## Computed formation energy and mean nearest-neighbour distance for crystals of space group Pm

For 12 crystals of space group Pm, we calculated the formation energy and mean nearest-neighbour distance with PBEsol, using Quantum ESPRESSO. The results are collected in the table below.

```
crystal        formation energy (eV/atom)  mean nearest-neighbour distance (Å)
TiNb2WO8                          -2.5614                                 1.98
AlGa3O6                           -2.1143                                 1.92
Zn4SeS3                           -0.7746                                 2.33
Al3P2N                            -0.6892                                 2.09
NiPd2PtSi4                        -0.6230                                 2.37
PdPtSiGe                          -0.5969                                 2.44
Pd4Si3Ge                          -0.5882                                 2.44
MnCo4W3P4                         -0.5586                                 2.25
Ni3IrSi2Ge2                       -0.4901                                 2.33
CoNi3SiGe3                        -0.4039                                 2.30
Ga2In2SbAs2P                      -0.1746                                 2.50
AlGa2InBi2As2                     -0.0724                                 2.56
```

Crystals with a higher formation energy tend to have a larger mean nearest-neighbour distance as well, though not necessarily without exceptions. One exception is given by CoNi3SiGe3 and PdPtSiGe: the formation energy is higher for CoNi3SiGe3 (-0.4039 eV/atom) than for PdPtSiGe (-0.5969 eV/atom), while the mean nearest-neighbour distance is smaller for CoNi3SiGe3 (2.30 Å) than for PdPtSiGe (2.44 Å).

Not all of these crystals are necessarily accessible in practice, since calculations of this kind cannot show whether they can be made, and some exist only on paper.